Listed here are 12 crystals of space group P1 together with their effective electron mass and band gap, each value having been calculated at the PBEsol level in VASP 6.6.1.

| crystal | electron mass (mₑ) | band gap (eV) |
|---|---|---|
| Cd2GeSnAsP3 | 0.036 | 0.3 |
| ZnCd2HgS4 | 0.095 | 0.7 |
| MgHgSi2S5O | 0.223 | 0.7 |
| Al3Ga2InAs3P3 | 0.110 | 1.1 |
| ZnAg2HgAs2S6 | 0.574 | 1.4 |
| Mg7Zn2CdSe4S6 | 0.198 | 2.1 |
| ZrHf2Ge3N8 | 1.324 | 2.2 |
| Ta2SbAsO8 | 1.533 | 2.3 |
| Mg4Zr2SiGeN8 | 0.352 | 2.6 |
| Mg3ZnSi4N8 | 0.356 | 3.7 |
| Li4H4SeSO10 | 1.112 | 4.3 |
| LaYSiGeO7 | 0.493 | 4.3 |

A larger effective electron mass is usually accompanied by a larger band gap in this table. Not every crystal fits. Ta2SbAsO8 has a larger effective electron mass than LaYSiGeO7 (1.533 mₑ against 0.493 mₑ), but a smaller band gap (2.3 eV against 4.3 eV). For the 3 crystals that contain cadmium, the effective electron mass averages 0.110 mₑ. The other crystals have a mean value of 0.675 mₑ. As is usual for PBEsol, the calculated band gaps are likely smaller than measured ones.